Calculated volume per atom and minimum direct gap for crystals of space group P4/mmm that contain oxygen

For 9 crystals of space group P4/mmm that contain oxygen, the volume per atom and minimum direct gap were calculated with PBEsol using GPAW. The values are given below.

```
crystal    volume per atom (Å³)  minimum direct gap (eV)
Ca2SO                      18.5                    2.221
LuBi2ClO4                  16.0                    1.468
Sr2CeSnO6                  15.1                    2.455
NaLaZr2O6                  13.7                    3.273
Ca2ZrSnO6                  13.3                    3.165
K3Ta2NbO9                  12.7                    2.215
Mg2TiSnO6                  11.9                    2.190
NaTi2BiO6                  11.5                    2.344
KScTi2O6                   11.3                    2.022
```

Of all entries, Ca2SO has the largest volume per atom, at 18.5 Å³, while KScTi2O6 has the smallest volume per atom, at 11.3 Å³. No clear relation between volume per atom and minimum direct gap is seen in this table. The 3 crystals that contain titanium have a mean volume per atom of 11.6 Å³. For the remaining crystals it is 14.9 Å³. These results say nothing about whether all the crystals can be produced. Some of them are purely hypothetical.